# Crystals that contain scandium and their minimum direct gaps

Calculations with HSE06 in VASP 6.6.1 gave the minimum direct gaps of 12 crystals that contain scandium. The table shows the results. These calculations start from structures relaxed beforehand with r2SCAN. The formula alone gives the mean atomic mass. No calculation is needed for it.

```
crystal	minimum direct gap (eV)	mean atomic mass (u)
YScO3 (R-3c)	5.444	36.37
Ba2ScBiO6 (P4/mmm)	0.586	62.46
LaScAl2O6 (P4/mmm)	4.080	33.38
Sc3AlInN5 (R3m)	2.842	34.67
ScInO3 (R3m)	3.782	41.55
ScGa2BN4 (P3m1)	3.776	31.41
Y6ScBN8 (P2/m)	1.293	43.83
ScTaPb2O6 (Pmm2)	3.839	73.63
Y2ScGaN4 (R-3m)	2.476	43.56
ScAlIn2N4 (I-4)	2.984	44.70
YSc2InN4 (P2/m)	1.873	43.71
ScTaO4 (Cmmm)	4.132	48.32
```

YScO3 has the largest minimum direct gap in the table, 5.444 eV. Ba2ScBiO6 has the smallest, 0.586 eV. The minimum direct gap and the mean atomic mass show no clear relation in this table. With 3.776 eV and 3.839 eV, ScGa2BN4 and ScTaPb2O6 hardly differ in minimum direct gap. In mean atomic mass they clearly do, with 31.41 u and 73.63 u.